## Exercise: substitution energy, change in volume per atom and distance to the site's neighbours for a set of point defects in crystals that contain silicon

Consider the following 11 point defects in crystals that contain silicon. Their substitution energy, change in volume per atom and distance to the site's neighbours were calculated using VASP at the r2SCAN level, and the results are given in the table.

\begin{tabular}{lrrrrr}
\hline
crystal & crystal structure & defect & substitution energy (eV) & change in volume (\%) & mean distance to neighbours (Å) \\
\hline
Ti2MoSi2 & P4/mbm & Cr-doped, cell of 30 atoms & 0.953 & -0.778 & 2.51 \\
Si3N4 & P6\_3/m & O-doped, cell of 28 atoms & 1.524 & 0.989 & 1.81 \\
WSi2 & I4/mmm & Ru-doped, cell of 27 atoms & 3.119 & 1.340 & 2.63 \\
Al2SiO5 & P-1 & V-doped, cell of 32 atoms & 2.196 & 2.048 & 1.78 \\
ZrTiSi4 & F222 & Hf-doped, cell of 36 atoms & 0.073 & -0.333 & 2.75 \\
Si & diamond & O-doped, cell of 54 atoms & -0.078 & -1.433 & 2.22 \\
MoSi2 & P6\_222 & Bi-doped, cell of 27 atoms & 4.747 & 4.318 & 2.77 \\
SiGe2 & Pm & B-doped, cell of 24 atoms & 0.832 & -3.385 & 2.12 \\
ZnBeSi2As4 & I-4 & Hg-doped, cell of 32 atoms & 1.254 & 1.518 & 2.56 \\
Si4SnC5 & Cm & P-doped, cell of 30 atoms & 1.845 & 3.746 & 2.25 \\
Si3Sn & P3m1 & Ga-doped, cell of 36 atoms & -0.413 & -1.595 & 2.40 \\
\hline
\end{tabular}

As a general tendency, where the change in volume per atom is larger, the substitution energy is higher too. This does not hold for every pair. Although the change in volume per atom of O-doped Si (-1.433 %) is larger than that of B-doped SiGe2 (-3.385 %), the substitution energy of O-doped Si is lower: -0.078 eV against 0.832 eV. A further case runs against the trend. For P-doped Si4SnC5 the change in volume per atom is 3.746 % and for Ru-doped WSi2 it is 1.340 %, so P-doped Si4SnC5 has the larger change in volume per atom. Even so, the substitution energy of P-doped Si4SnC5, 1.845 eV, is lower than the 3.119 eV of Ru-doped WSi2. Looking down the substitution energy column, the values run from -0.413 eV for Ga-doped Si3Sn up to 4.747 eV for Bi-doped MoSi2.